Each of the 15 crystals that contain scandium below was calculated with LDA in CP2K, and the table gives the resulting band gap, mean nearest-neighbour distance and elastic constant C12.

```
crystal            band gap (eV)  mean nearest-neighbour distance (Å)  C12 (GPa)
ScAlO3 (R3c)                4.73                               1.8934     188.36
ScSbO4 (I4_1/amd)           2.19                               1.9174      88.61
Sc2AlN3 (I-4m2)             1.94                               1.9931      76.51
ScAlP2 (P3m1)               1.51                               2.3932      56.78
Sc3InB (Pm-3m)              0.00                               2.4800      47.00
Sc3SnB (Pm-3m)              0.00                               2.4637      30.85
Sc3BBi (Pm-3m)              0.00                               2.4761      30.64
ScSbSe3 (R3m)               0.57                               2.6902      29.48
Sc2Ge2Se5 (P-3m1)           0.67                               2.6700      28.77
Sc3PbB (Pm-3m)              0.00                               2.4744      28.51
Sc2Se3 (P-3m1)              0.90                               2.6105      27.12
Sc2Te2Se (R3m)              0.34                               2.7432      23.48
KScTe2 (R-3m)               0.56                               3.0219      19.42
Sc2Te2Se (R-3m)             0.00                               2.7833      18.47
ScTe (rock salt)            0.00                               2.8776      18.02
```

No crystal here has an elastic constant C12 above that of ScAlO3, which is 188.36 GPa, and none has one below that of ScTe, which is 18.02 GPa. The mean nearest-neighbour distance and the elastic constant C12 tend to run against each other. A larger mean nearest-neighbour distance usually comes with a lower elastic constant C12. This does not hold for Sc3InB against Sc3PbB. With 2.4800 Å its mean nearest-neighbour distance is larger than the 2.4744 Å of Sc3PbB, but its elastic constant C12 is higher: 47.00 GPa compared with 28.51 GPa. Taking only the 3 crystals that contain aluminium, the mean elastic constant C12 comes to 107.22 GPa, against 32.53 GPa for the remaining ones.